**Point defects in crystals that contain hydrogen: change in volume per atom and maximum atomic spin moment**

We calculated change in volume per atom and maximum atomic spin moment for 10 point defects in crystals that contain hydrogen. The method was rev-vdW-DF2. The program was VASP. The results are listed below.

| crystal | crystal structure | defect | change in volume (%) | max. spin moment of an atom (μB) |
|---|---|---|---|---|
| ZnCdH4O4 | P2/m | Cu-doped, cell of 40 atoms | −0.430 | 0.6 |
| NiH2O2 | P-3m1 | Cr-doped, cell of 45 atoms | 1.060 | 2.8 |
| MnH2O2 | C2/m | Ni-doped, cell of 30 atoms | −2.193 | 4.5 |
| Mg2H2O3 | P-3m1 | N-doped, cell of 28 atoms | 1.968 | 0.5 |
| LiHO | P4/nmm | Mn-doped, cell of 48 atoms | 2.917 | 3.8 |
| PbHClO | Pnma | Sb-doped, cell of 32 atoms | 0.405 | 0.3 |
| ScHO2 | Cmc2_1 | 12.5% N | 2.899 | 0.5 |
| Mg3H4O5 | P-3m1 | Sb-doped, cell of 48 atoms | 6.538 | 0.3 |
| H6C6Br3N | P2_1/m | S-doped, cell of 32 atoms | −1.440 | 0.3 |
| CdH2O2 | P-3m1 | Ag-doped, +1% biaxial strain in the (0001) plane, cell of 30 atoms | −0.596 | 0.4 |

The change in volume per atom ranges from −2.193 % for Ni-doped MnH2O2 to 6.538 % for Sb-doped Mg3H4O5. In this table, maximum atomic spin moment and change in volume per atom show no clear relation.